Below are 17 crystals that contain hafnium with their volume per atom and density of states near the Fermi level, as calculated using the unnamed code with HSE06.

\begin{tabular}{lrr}
\hline
crystal & volume per atom (Å³) & DOS within 0.2 eV of the Fermi level (states/eV per atom) \\
\hline
HfTaVC3 (Imm2) & 10.75 & 0.3 \\
HfNb3N4 (I4/mmm) & 10.77 & 0.4 \\
HfTaWC3 (Imm2) & 11.11 & 0.3 \\
HfTaCN (R3m) & 11.36 & 0.2 \\
HfTaNbC3 (Imm2) & 11.44 & 0.2 \\
ZrHf3N4 (Pmmm) & 11.63 & 0.3 \\
Hf2CN (Pnnm) & 12.07 & 0.2 \\
ZrHfCN (R3m) & 12.22 & 0.2 \\
Hf4CN2 (I-4m2) & 13.56 & 0.5 \\
Hf3N2 (R-3m) & 13.87 & 0.2 \\
HfNiSi2 (Pmn2\_1) & 13.97 & 0.2 \\
Hf2C (R-3m) & 16.45 & 0.5 \\
HfTi3Ge2 (I4mm) & 16.90 & 0.7 \\
HfTaSi (Fmmm) & 17.11 & 0.5 \\
Hf2InC (R3m) & 17.66 & 0.2 \\
Hf2Ni (I4/mcm) & 17.98 & 0.4 \\
Hf2S (P6\_3/mmc) & 19.38 & 0.3 \\
\hline
\end{tabular}

No clear relation between volume per atom and density of states near the Fermi level shows up in this table. The largest volume per atom in the table belongs to Hf2S (19.38 Å³), the smallest to HfTaVC3 (10.75 Å³). For Hf2InC and Hf2Ni, volume per atom is almost identical at 17.66 Å³ and 17.98 Å³, whereas density of states near the Fermi level differs clearly, at 0.2 states/eV per atom and 0.4 states/eV per atom. The 7 crystals that contain nitrogen have a mean volume per atom of 12.21 Å³. The others average 15.28 Å³.